## Crystals of two elements and their volume per atom and Fermi velocity

Each of the 13 crystals of two elements below appears with its volume per atom and Fermi velocity, computed with revTPSS in VASP.

```
crystal  structure  volume per atom (Å³)  mean Fermi velocity (×10⁵ m/s)
PtTe2    CdI2 type                 24.72                           5.557
MnBi     NiAs type                 22.18                           5.888
YGa2        P6/mmm                 20.26                           6.508
TaAl2     fluorite                 19.89                           3.770
CrSb     NiAs type                 19.63                           4.883
ZnPt     NiAs type                 16.10                           5.484
AgW           Pmma                 15.86                           4.434
WMo           Cmmm                 15.68                           7.784
FePt     CsCl type                 13.75                           3.368
MnMo     CsCl type                 13.00                           3.678
MnAl     CsCl type                 12.42                           2.791
FeNi     CsCl type                 11.11                           2.745
BeCo     CsCl type                  8.46                           3.676
```

In general, a higher Fermi velocity goes with a larger volume per atom in this table, though not in every case. Compared with TaAl2, WMo has the higher Fermi velocity (7.784 ×10⁵ m/s against 3.770 ×10⁵ m/s), but its volume per atom, 15.68 Å³, is smaller than the 19.89 Å³ of TaAl2. A further exception is found for YGa2 and PtTe2: YGa2 has the higher Fermi velocity (6.508 ×10⁵ m/s against 5.557 ×10⁵ m/s), yet its volume per atom is smaller, at 20.26 Å³ compared with 24.72 Å³ for PtTe2. PtTe2 and ZnPt have nearly the same Fermi velocity (5.557 ×10⁵ m/s and 5.484 ×10⁵ m/s) but clearly different values of volume per atom (24.72 Å³ and 16.10 Å³).